For 11 crystals of three elements, the minimum direct gaps were calculated with AM05 using Quantum ESPRESSO 7.5. The results are tabulated below. The crystal structures had been relaxed with PBE before these calculations. Mean atomic mass was not a result of the runs. It was worked out from each formula.

| crystal | structure | minimum direct gap (eV) | mean atomic mass (u) |
|---|---|---|---|
| SnPbTe2 | R-3m | 0.384 | 145 |
| W2MoO9 | P-3m1 | 0.511 | 51 |
| TiSiC2 | P6_3mc | 1.177 | 25 |
| Al3InN4 | P3m1 | 1.348 | 31 |
| SnSiO4 | R-3m | 1.667 | 35 |
| TaNbO5 | P2_1/m | 2.104 | 51 |
| ScTaO4 | P-4m2 | 2.877 | 48 |
| AlBiO3 | R3c | 2.972 | 57 |
| Ta2Zn2O7 | C2/m | 3.485 | 55 |
| LaLuO3 | C2/m | 3.881 | 72 |
| Rb2ZrF6 | P-3m1 | 6.871 | 42 |

The minimum direct gap ranged from 0.384 eV for SnPbTe2 up to 6.871 eV for Rb2ZrF6. No clear tendency linked the minimum direct gap to the mean atomic mass among these crystals.